**Results for sheets that contain indium: layer spacing, minimum direct gap, energy above the bulk and mean nearest-neighbour distance**

Each of the 7 sheets that contain indium in the table has been treated with r2SCAN+D3(BJ) in VASP 6.6.1, and the layer spacing, minimum direct gap, energy above the bulk and mean nearest-neighbour distance given there are the results of these calculations.

| crystal | form | layer spacing (Å) | minimum direct gap (eV) | energy above the bulk (J/m²) | mean nearest-neighbour distance (Å) |
|---|---|---|---|---|---|
| InSbTe2Se | 2 layers | 10.019 | 0.49 | 0.36 | 2.9238 |
| In2Te5 | 2 layers | 6.862 | 1.39 | 0.31 | 2.8134 |
| GaIn5Te3Se3 | 2 layers | 8.698 | 1.42 | 0.25 | 2.6374 |
| GaIn3Se4 | 2 layers | 8.351 | 1.50 | 0.26 | 2.5707 |
| GaIn5Se4S2 | 2 layers | 8.346 | 1.58 | 0.26 | 2.5504 |
| Ga2In2SeS3 | 2 layers | 8.089 | 1.97 | 0.27 | 2.3868 |
| InBr3 | 3 layers | 6.348 | 3.34 | 0.18 | 2.6919 |

Of the crystals listed, InSbTe2Se has the highest energy above the bulk, at 0.36 J/m², and InBr3 the lowest, at 0.18 J/m². The table shows a general tendency for the minimum direct gap to decrease with increasing energy above the bulk, even if individual crystals depart from it. A comparison of Ga2In2SeS3 with GaIn5Te3Se3 runs the other way. With 0.27 J/m² against 0.25 J/m², the energy above the bulk of Ga2In2SeS3 is higher, while its minimum direct gap, 1.97 eV against 1.42 eV, is larger. Of the crystals listed, 3 contain tellurium. Their mean energy above the bulk is 0.31 J/m², against 0.24 J/m² for the remainder.